**Films that contain germanium: surface energy and mean nearest-neighbour distance**

For 18 films that contain germanium, the surface energy and mean nearest-neighbour distance were calculated at the PET-OMAD-S level using UPET 0.3.1. The results are collected in the following table.

| crystal | crystal structure | film | surface energy (J/m²) | mean nearest-neighbour distance (Å) |
|---|---|---|---|---|
| GeO2(0001) | P3_121 | 9.6 Å | 0.7 | 1.7425 |
| WGe2(101) | I4/mmm | 6.1 Å | 1.8 | 2.6298 |
| RbGeCl3(100) | P2_1/m | 16.4 Å | 0.1 | 2.5143 |
| PtIrSiGe(100) | Pmn2_1 | 3.6 Å | 1.3 | 2.3827 |
| Si3GeC2(110) | C222_1 | 13.6 Å | 1.5 | 1.9979 |
| ScAuGe(100) | P4/nmm | 9.5 Å | 0.9 | 2.6755 |
| CaGe2(11-20) | CdI2 type | 6.1 Å | 0.7 | 2.7468 |
| WSiGe(110) | I4mm | 4.6 Å | 1.9 | 2.5261 |
| Si3Ge2C(11-20) | P3m1 | 7.3 Å | 0.8 | 2.1400 |
| V2Ru3Ge2(11-20) | R3m | 8.3 Å | 2.2 | 2.4382 |
| PdGe(010) | Pnma | 3.5 Å | 1.1 | 2.4628 |
| Ga3Ge2(10-11) | R-3m | 10.5 Å | 0.4 | 2.6373 |
| RhGe(001) | P2_13 | 7.3 Å | 1.2 | 2.4709 |
| W2Si3Ge(010) | Amm2 | 9.2 Å | 2.1 | 2.5404 |
| GePb(110) | zinc blende | 11.4 Å | 0.6 | 2.7466 |
| TiTaSi2Ge2(100) | C2 | 6.4 Å | 1.9 | 2.5673 |
| SiGe5C2(11-20) | P3m1 | 5.4 Å | 0.8 | 2.0889 |
| YGe3(001) | Cmcm | 9.7 Å | 1.1 | 2.5898 |

- At one end of the mean nearest-neighbour distance range stands CaGe2(11-20) with 2.7468 Å. At the other end stands GeO2(0001) with 1.7425 Å.
- Knowing the mean nearest-neighbour distance of a crystal in this table says little about its surface energy.
- V2Ru3Ge2(11-20) and PdGe(010) have nearly the same mean nearest-neighbour distance, 2.4382 Å and 2.4628 Å, but clearly different surface energies: 2.2 J/m² and 1.1 J/m².